Each row of the table is one of 8 films with (110) faces that contain copper. The columns give the work function and density of states near the Fermi level. These are results of r2SCAN calculations in VASP. The crystal structures were relaxed beforehand with PBEsol.

| crystal | crystal structure | film | work function (eV) | DOS within 0.2 eV of the Fermi level (states/eV per atom) |
|---|---|---|---|---|
| CuAu(110) | P4/mmm | 4.0 Å | 5.136 | 0.31 |
| AlCu2Ag2(110) | I4mm | 6.3 Å | 4.577 | 0.35 |
| Al2CuRu(110) | Cmme | 8.6 Å | 4.716 | 0.48 |
| TiNbCu4(110) | Amm2 | 7.7 Å | 3.796 | 0.67 |
| TiCuRuW(110) | P4mm | 8.8 Å | 4.613 | 0.82 |
| Sc5NiCu2Ag2(110) | – | 9 Å, Cu at the surface | 3.329 | 0.90 |
| Ti2CuAu(110) | P4mm | 6.8 Å | 4.467 | 0.93 |
| ScZrCu2(110) | P4/mmm | 9.0 Å | 3.685 | 1.05 |

The highest density of states near the Fermi level in the table belongs to ScZrCu2(110), at 1.05 states/eV per atom. The lowest belongs to CuAu(110), at 0.31 states/eV per atom. Crystals with a higher density of states near the Fermi level mostly have a smaller work function. The tendency does not hold for Al2CuRu(110) and AlCu2Ag2(110). The density of states near the Fermi level of Al2CuRu(110) is 0.48 states/eV per atom, that of AlCu2Ag2(110) is 0.35 states/eV per atom. The work function of Al2CuRu(110) is 4.716 eV, that of AlCu2Ag2(110) is 4.577 eV, so it is larger for Al2CuRu(110).